**Density of states near the Fermi level and net spin moment per atom of crystals that contain nickel**

This table brings together 13 crystals that contain nickel and reports their density of states near the Fermi level and net spin moment per atom, which we compute with WC in GPAW. Before these calculations, the crystal structures had been relaxed with PBEsol. The formula alone determines the mean atomic mass, so this column is not a calculated result.

| crystal | mean atomic mass (u) | DOS within 0.2 eV of the Fermi level (states/eV per atom) | net moment per atom (μB) |
|---|---|---|---|
| Fe6CoNi2Pd (P4mm) | 61.8 | 0.96 | 1.87 |
| MnFe2Ni3 (P2/m) | 57.1 | 1.01 | 1.41 |
| Fe2Ni5Pt (Cmmm) | 75.0 | 0.77 | 1.17 |
| CoNi (R-3m) | 58.8 | 1.07 | 1.11 |
| GaCo4Ni3 (P4/mmm) | 60.2 | 1.21 | 0.95 |
| HfFeCoNi (Pmm2) | 88.0 | 0.94 | 0.90 |
| AlCo4Ni2Pt (R-3m) | 71.9 | 1.37 | 0.84 |
| CoNiCu (Imm2) | 60.4 | 1.17 | 0.74 |
| Ni3Pt (Cu3Au type) | 92.8 | 1.61 | 0.58 |
| VNiPd (P4/nmm) | 72.0 | 1.03 | 0.28 |
| CoNiSi2 (Pmm2) | 43.4 | 0.39 | 0.07 |
| Al4CoNiPt2 (I4mm) | 77.0 | 0.43 | 0.07 |
| Co2Ni2SiGe (P3m1) | 56.0 | 0.77 | 0.00 |

Co2Ni2SiGe has the smallest net spin moment per atom of the set and Fe6CoNi2Pd the largest, with 0.00 μB and 1.87 μB. Knowing the density of states near the Fermi level of a crystal here tells little about its net spin moment per atom.

For MnFe2Ni3 the density of states near the Fermi level is 1.01 states/eV per atom and for VNiPd it is 1.03 states/eV per atom, almost the same, but the net spin moment per atom reaches 1.41 μB and 0.28 μB respectively. Of the crystals in the table, 4 contain iron. Their mean net spin moment per atom is 1.34 μB, against 0.52 μB for the remainder.